# Crystals that contain niobium: calculated formation energy, volume per atom and density

Here are the formation energy, volume per atom and density I calculated for 15 crystals that contain niobium, using PBEsol as implemented in GPAW.

| crystal | formation energy (eV/atom) | volume per atom (Å³) | density (g/cm³) |
|---|---|---|---|
| NbBC2 (P3m1) | 0.583 | 10.006 | 5.300 |
| TaNbP2 (P3m1) | -0.149 | 18.804 | 7.413 |
| TaNbAl4Ni2 (Cm) | -0.242 | 14.444 | 7.173 |
| TaNb2Al7Cu (Cm) | -0.258 | 15.614 | 5.986 |
| Nb6PC5 (P-31m) | -0.487 | 11.735 | 7.646 |
| Nb6C5S (P-31m) | -0.545 | 11.663 | 7.707 |
| TaNbSi4 (P2) | -0.621 | 14.379 | 7.433 |
| Nb2AsP (Cm) | -0.931 | 16.323 | 7.419 |
| TaNbP2 (Fmm2) | -1.064 | 15.553 | 8.963 |
| TaNbP2 (Cm) | -1.064 | 15.553 | 8.963 |
| TaNbP2 (Pc) | -1.076 | 15.515 | 8.985 |
| LaNbS4 (I4_1/a) | -1.348 | 24.014 | 4.149 |
| Hf3TiNb2N6 (P-3m1) | -1.663 | 10.790 | 10.942 |
| TaNb3O8 (Cmmm) | -2.632 | 11.622 | 6.997 |
| ScNbO4 (Pmn2_1) | -3.056 | 11.280 | 4.953 |

No crystal in the table has a volume per atom above that of LaNbS4, which is 24.014 Å³, or below that of NbBC2, which is 10.006 Å³. The formation energy and the volume per atom do not seem to be connected in any obvious way here. The mean volume per atom is 11.135 Å³ for the 3 crystals that contain carbon and 15.324 Å³ for all the others.